Below are 9 sheets that contain bromine, each with its in-plane Young's modulus and band gap as calculated with PBE in VASP 6.6.1.

| crystal | in-plane Young's modulus (N/m) | band gap (eV) |
|---|---|---|
| GeBrN | 147.55 | 1.5 |
| Hf2IBrN2 | 137.35 | 1.1 |
| ZrBrN | 129.85 | 1.8 |
| Hf2BrN2Cl | 126.00 | 2.2 |
| SnBrN | 112.26 | 1.3 |
| LiAlBr4 | 25.18 | 3.2 |
| ZnCdBr4 | 24.05 | 3.3 |
| CdBr2 | 22.33 | 3.2 |
| InBr | 12.02 | 2.4 |

Hf2IBrN2 marks the lower end of the band gap values with 1.1 eV, and ZnCdBr4 the upper end with 3.3 eV. Crystals with a larger band gap mostly have a lower in-plane Young's modulus. The tendency does not hold between ZrBrN and SnBrN: the band gap is 1.8 eV for ZrBrN and 1.3 eV for SnBrN, but the in-plane Young's modulus is 129.85 N/m for ZrBrN and 112.26 N/m for SnBrN, so ZrBrN has the higher in-plane Young's modulus. The 5 crystals that contain nitrogen have a mean band gap of 1.6 eV, the others a mean of 3.0 eV.